# Surface energy and mean nearest-neighbour distance for films with (110) faces that contain oxygen

Below you will find 14 films with (110) faces that contain oxygen. Their surface energy and mean nearest-neighbour distance were computed with SevenNet-l3i5 in SevenNet 0.13.0.

```
crystal,crystal structure,film,surface energy (J/m²),mean nearest-neighbour distance (Å)
MgO(110),rock salt,9.0 Å,2.1,2.05
NiO(110),rock salt,7.4 Å,2.0,2.04
BeO(110),P4_2/mnm,14.7 Å,1.2,1.60
HfO2(110),P2_1/c,3.6 Å,1.1,1.99
ZnO(110),zinc blende,9.7 Å,0.9,1.95
SiO2(110),rutile,5.9 Å,0.9,1.71
ScPO4(110),I4_1/amd,4.7 Å,0.8,1.65
Ca2Ge3O8(110),C2/m,5.1 Å,0.7,1.86
MgZnO2(110),P4/mmm,8.6 Å,0.7,2.13
TiO2(110),C2/m,3.6 Å,0.5,1.83
BaSrO2(110),P4/mmm,5.4 Å,0.3,2.48
Mg2ZnSnO4(110),I4mm,4.3 Å,0.3,2.02
NaAgO(110),half-Heusler,10.1 Å,0.2,2.30
AgIO4(110),I-42m,11.1 Å,0.0,1.89
```

Among these crystals, MgO(110) has the highest surface energy (2.1 J/m²) and AgIO4(110) the lowest (0.0 J/m²). Knowing the mean nearest-neighbour distance of one of these crystals tells you little about its surface energy. MgO(110) and Mg2ZnSnO4(110) almost match in mean nearest-neighbour distance, at 2.05 Å and 2.02 Å, but differ clearly in surface energy, at 2.1 J/m² and 0.3 J/m².